For 7 crystals of space group P4/mmm that contain platinum, the lattice parameter a and density of states near the Fermi level were calculated with optB88-vdW using SIESTA. The results are tabulated below.

| crystal | a (Å) | DOS within 0.2 eV of the Fermi level (states/eV per atom) |
|---|---|---|
| FePt | 2.7386 | 0.682 |
| PtRh | 2.7681 | 1.882 |
| Al4Ni3Pt | 2.9402 | 0.400 |
| CoPtSi4 | 3.9054 | 0.225 |
| GaPt5P | 3.9631 | 0.166 |
| AlPt5P | 3.9661 | 0.148 |
| InPt5P | 4.0134 | 0.199 |

Crystals with a higher density of states near the Fermi level mostly had a smaller lattice parameter a. An exception appeared between PtRh and FePt. The density of states near the Fermi level was 1.882 states/eV per atom for PtRh and 0.682 states/eV per atom for FePt, but the lattice parameter a was 2.7681 Å and 2.7386 Å, so the lattice parameter a of PtRh was larger. Down one group of the periodic table, the lattice parameter a changed without a steady trend: AlPt5P 3.9661 Å, GaPt5P 3.9631 Å, InPt5P 4.0134 Å.